Table of crystals of space group I4/mmm with volume per atom and formation energy

The numbers below are calculated, not measured: volume per atom and formation energy for 11 crystals of space group I4/mmm, obtained with PBE in Quantum ESPRESSO.

| crystal | volume per atom (Å³) | formation energy (eV/atom) |
|---|---|---|
| Sr3Mo2O7 | 13.68 | −2.46 |
| Bi2SeO2 | 19.19 | −0.95 |
| Hg2MoO4 | 15.27 | −0.93 |
| Zr2Au | 21.28 | −0.43 |
| YAl8Au4 | 17.79 | −0.34 |
| TlCo2S2 | 18.16 | −0.33 |
| TiBe12 | 8.58 | −0.14 |
| Cd4CBr4 | 22.49 | −0.12 |
| SrC2 | 19.25 | −0.06 |
| MnCo2Ni | 11.41 | 0.07 |
| Fe2Au3 | 15.76 | 0.10 |

The largest volume per atom in the table belongs to Cd4CBr4 (22.49 Å³). The smallest belongs to TiBe12 (8.58 Å³). Sorting by formation energy doesn't put the volume per atom values in any recognisable order for this table.